### Computed Young's modulus and mean nearest-neighbour distance across crystals of space group Im-3m

The table lists the Young's modulus and mean nearest-neighbour distance of 17 crystals of space group Im-3m, calculated with PET-OMAD-S in UPET. The mean atomic mass is not a calculated result but follows from the formula.

| crystal | Young's modulus (GPa) | mean nearest-neighbour distance (Å) | mean atomic mass (u) |
|---|---|---|---|
| Ti4Be3Ru | 159.7 | 2.5664 | 40 |
| Al4CoRu3 | 276.3 | 2.5476 | 59 |
| Al4NiRh3 | 196.2 | 2.5546 | 59 |
| Al4Ni3Pt | 140.9 | 2.5337 | 60 |
| Sc3TiRu4 | 155.5 | 2.7104 | 73 |
| ScTi3Ru4 | 233.5 | 2.6585 | 74 |
| Sc4Ag3Rh | 100.7 | 2.8797 | 76 |
| AlRu4Ge3 | 241.6 | 2.5843 | 81 |
| SrCa4La3 | 33.2 | 3.7012 | 83 |
| Al4CoOs3 | 288.7 | 2.5642 | 92 |
| Y4Cu3Ir | 101.7 | 2.9514 | 92 |
| Mg4AgAu3 | 83.3 | 2.8223 | 100 |
| Mg4Tl3Ag | 33.5 | 3.0559 | 102 |
| Te3Se | 26.8 | 3.0609 | 115 |
| Y4CuIr3 | 96.9 | 2.9365 | 124 |
| Zr4Pt7Ge6 | 116.2 | 2.6558 | 127 |
| SrCa3Pb12 | 39.8 | 3.4240 | 168 |

The Young's modulus and the mean nearest-neighbour distance broadly run in opposite directions: crystals with a higher Young's modulus generally have a smaller mean nearest-neighbour distance. For AlRu4Ge3 and Al4Ni3Pt the order is different: AlRu4Ge3 has the higher Young's modulus (241.6 GPa versus 140.9 GPa), while its mean nearest-neighbour distance (2.5843 Å) is larger than that of Al4Ni3Pt (2.5337 Å).

Of all the entries, Al4CoOs3 has the highest Young's modulus, at 288.7 GPa. The lowest Young's modulus, 26.8 GPa, is found for Te3Se. Splitting the table, the 5 crystals that contain aluminium give a mean Young's modulus of 228.7 GPa, and the rest give 98.4 GPa.